In this section we turn to 9 crystals that contain aluminium, whose elastic constant C13 and volume per atom were calculated with PET-OMAD-S using UPET and are set out in the table below.

<table>
<tr><th>crystal</th><th>C13 (GPa)</th><th>volume per atom (Å³)</th></tr>
<tr><td>Ta2Al5Ag (P4/mmm)</td><td>80</td><td>16.0</td></tr>
<tr><td>Zr2AlRh4Bi (R-3m)</td><td>108</td><td>16.7</td></tr>
<tr><td>AlCuIr2 (P4/mmm)</td><td>192</td><td>13.0</td></tr>
<tr><td>Al3InBAs5 (R3m)</td><td>39</td><td>22.1</td></tr>
<tr><td>Y4AlGaN6 (P-3m1)</td><td>99</td><td>12.4</td></tr>
<tr><td>AlGaIn2S6 (R3)</td><td>53</td><td>19.7</td></tr>
<tr><td>AlRh2Mo (P4/mmm)</td><td>176</td><td>13.7</td></tr>
<tr><td>KNaAl2Ge2 (P4mm)</td><td>13</td><td>23.5</td></tr>
<tr><td>Mg2AlAuTe4 (I-42m)</td><td>37</td><td>31.3</td></tr>
</table>

The volume per atom and the elastic constant C13 tend to run in opposite directions: where the volume per atom is larger, the elastic constant C13 is mostly lower. Compare AlRh2Mo and Y4AlGaN6. Although the volume per atom of AlRh2Mo is larger (13.7 Å³ against 12.4 Å³), its elastic constant C13 (176 GPa) is higher than the 99 GPa of Y4AlGaN6. Among these crystals the elastic constant C13 is highest for AlCuIr2, at 192 GPa, and lowest for KNaAl2Ge2, at 13 GPa.